## Minimum direct gaps of crystals of space group P-43m that contain selenium

For 6 crystals of space group P-43m that contain selenium, the following table gives the minimum direct gaps as calculated with PBE in FLEUR MaX-R8.1. The mean atomic mass is fixed by the formula, so it is not a calculated result like the rest.

```
crystal,minimum direct gap (eV),mean atomic mass (u)
Cd4Te3Se,0.48,113.9
NbAu3Se4,0.96,125.0
NbCu3Se4,1.80,74.9
Mg4Te3Se,2.09,69.9
Na3SrYSe4,2.56,62.4
Na3CaYSe4,2.69,57.1
```

A higher mean atomic mass mostly goes with a smaller minimum direct gap in this table, although the trend is not strict. Not all crystals follow this pattern. The mean atomic mass is higher for NbAu3Se4 (125.0 u) than for Cd4Te3Se (113.9 u), whereas the minimum direct gap of NbAu3Se4 (0.96 eV) is larger than that of Cd4Te3Se (0.48 eV).